We look at 11 crystals that contain molybdenum in this table. The transverse speed of sound and Poisson's ratio were calculated with SevenNet-l3i5, using SevenNet 0.13.0. The mean atomic mass is not a calculated result. It follows from the formula.

| crystal | structure | transverse speed of sound (km/s) | Poisson's ratio | mean atomic mass (u) |
|---|---|---|---|---|
| TiMo2SiC4 | P3m1 | 2.32 | 0.428 | 39.49 |
| Ti3Mo3Si2C4 | P3m1 | 3.56 | 0.338 | 44.64 |
| Cr2FeCoMo2B4 | P2/m | 3.91 | 0.313 | 45.39 |
| VMo2N3 | R32 | 3.75 | 0.342 | 47.48 |
| TiMo3N4 | P2/m | 3.84 | 0.330 | 48.97 |
| Mo2SiC | P-6m2 | 3.30 | 0.314 | 58.00 |
| HfMoN2 | P-3m1 | 2.96 | 0.372 | 75.61 |
| WMoN2 | P3m1 | 2.68 | 0.384 | 76.95 |
| WMoSi2Ge2 | Cm | 3.03 | 0.318 | 80.20 |
| WMoC | I-4m2 | 2.46 | 0.353 | 97.27 |
| CoNiIrMo | Pmmm | 2.65 | 0.344 | 101.45 |

- The Poisson's ratio spans a range from 0.313 for Cr2FeCoMo2B4 to 0.428 for TiMo2SiC4.
- In most cases a higher Poisson's ratio goes with a lower transverse speed of sound.
- Take VMo2N3 and WMoSi2Ge2. The Poisson's ratio of VMo2N3 is higher, 0.342 against 0.318. But its transverse speed of sound is higher, 3.75 km/s against 3.03 km/s.
- The Poisson's ratio of VMo2N3 is 0.342, that of CoNiIrMo is 0.344. These are close. Yet the transverse speed of sound is 3.75 km/s for VMo2N3 and 2.65 km/s for CoNiIrMo.